Calculated density and lattice parameter a across crystals of space group Pnnm

The table lists the density and lattice parameter a of 9 crystals of space group Pnnm, which we calculate with CHGNet 0.3.0 in the chgnet package. The formula alone fixes the mean atomic mass, so the calculations do not affect it.

```
crystal,density (g/cm³),mean atomic mass (u),a (Å)
Fe2C,7.1,41.23,4.260
NiSb2,7.7,100.74,5.006
CoNiAs2,7.8,66.87,5.009
RuSe2,7.5,86.34,5.024
AlGaCu2O4,5.5,35.97,5.110
CuAuSn2,9.5,124.48,5.315
PtSi2,8.6,83.75,5.589
PtGe2,10.3,113.45,5.710
LaAuO2,8.4,91.97,5.809
```

A larger lattice parameter a tends to go with a higher density in this set. One exception involves AlGaCu2O4 and NiSb2. The lattice parameter a of AlGaCu2O4 is larger (5.110 Å against 5.006 Å), but its density is lower (5.5 g/cm³ against 7.7 g/cm³). Another exception involves LaAuO2 and CuAuSn2. Although the lattice parameter a of LaAuO2 is larger (5.809 Å against 5.315 Å), the density of LaAuO2 is lower than that of CuAuSn2 (8.4 g/cm³ against 9.5 g/cm³). At 5.809 Å, the lattice parameter a of LaAuO2 exceeds that of every other crystal here, and at 4.260 Å, the lattice parameter a of Fe2C falls below all the rest.